Formation energy and band gap of crystals of space group P4mm that contain oxygen, as calculated

The table below lists 12 crystals of space group P4mm that contain oxygen with their formation energy and band gap. All of these values come from PBE calculations run in Quantum ESPRESSO.

| crystal | formation energy (eV/atom) | band gap (eV) |
|---|---|---|
| Fe2SeI2O | -0.38 | 0.00 |
| NiBiO3 | -0.90 | 0.00 |
| CoBiO3 | -0.97 | 0.00 |
| NaInO2 | -1.18 | 0.00 |
| NaBiO2 | -1.19 | 1.15 |
| Mg2ZnHgO4 | -1.59 | 0.00 |
| KTaSO2 | -2.10 | 2.29 |
| ZrGeO3 | -2.22 | 1.51 |
| TaNbP2O10 | -2.50 | 3.24 |
| RbNbO3 | -2.50 | 1.64 |
| Ca2ZrHfO6 | -3.21 | 3.57 |
| Ba2HfTiO6 | -3.23 | 2.47 |

The band gap and the formation energy mostly pull in opposite directions here. Where the band gap is larger, the formation energy is usually lower. One pair that breaks the pattern is NaBiO2 and Mg2ZnHgO4. The band gap of NaBiO2 is 1.15 eV and that of Mg2ZnHgO4 is 0.00 eV, yet the formation energy of NaBiO2, -1.19 eV/atom, is higher than the -1.59 eV/atom of Mg2ZnHgO4.